### Table of mean nearest-neighbour distance and net spin moment per atom, sheets that contain selenium

This table holds calculated mean nearest-neighbour distance and net spin moment per atom for 7 sheets that contain selenium. The calculations used PBE as implemented in VASP.

```
crystal     mean nearest-neighbour distance (Å)  net moment per atom (μB)
Ti2Cr2Se5S                               2.4900                     0.781
MnPtSeS3                                 2.3841                     0.500
Re3Se5S                                  2.4796                     0.148
Ti2VSe2S4                                2.4225                     0.133
Hf2VSe2S4                                2.4918                     0.120
Zr2VSe2S4                                2.4969                     0.116
VSn2Se2S4                                2.4973                     0.107
```

Range of the net spin moment per atom: from 0.107 μB for VSn2Se2S4 to 0.781 μB for Ti2Cr2Se5S. Where the net spin moment per atom is larger, the mean nearest-neighbour distance is usually smaller. Compare Ti2Cr2Se5S and Ti2VSe2S4: net spin moment per atom 0.781 μB against 0.133 μB, mean nearest-neighbour distance 2.4900 Å against 2.4225 Å. Despite the larger net spin moment per atom, Ti2Cr2Se5S has the larger mean nearest-neighbour distance. Of the listed crystals, 4 contain vanadium. Their mean net spin moment per atom is 0.119 μB, against 0.476 μB for the remainder.